## Ionisation energy, electron affinity and band gap of sheets that contain iodine

The following 10 sheets that contain iodine were calculated with r2SCAN+D3(BJ) in GPAW, and the table reports their ionisation energy, electron affinity and band gap.

```
crystal                           form  ionisation energy (eV)  electron affinity (eV)  band gap (eV)
Mg4I5Br3                  single layer                     6.8                   2.351           4.42
MgI2                          3 layers                     6.7                   2.442           4.27
CuI       turned 180°, I over a hollow                     4.9                   2.594           2.33
ZnI2                      single layer                     6.3                   2.950           3.34
YSbI6                         2 layers                     6.4                   3.507           2.92
PbI2                          3 layers                     6.5                   3.737           2.78
BiI3                          2 layers                     6.7                   3.858           2.82
ZrIN                      single layer                     6.2                   4.406           1.79
BiIO                          2 layers                     6.6                   4.668           1.92
LiAuI4                        2 layers                     6.4                   5.516           0.85
```

Among the crystals listed, LiAuI4 has the largest electron affinity, at 5.516 eV, while Mg4I5Br3 has the smallest, at 2.351 eV. Crystals with a larger band gap tend to have a smaller electron affinity, although the trend is not without exceptions. A case that does not fit is the comparison of YSbI6 (band gap 2.92 eV, electron affinity 3.507 eV) with CuI (band gap 2.33 eV, electron affinity 2.594 eV), where the larger band gap is accompanied by a larger electron affinity.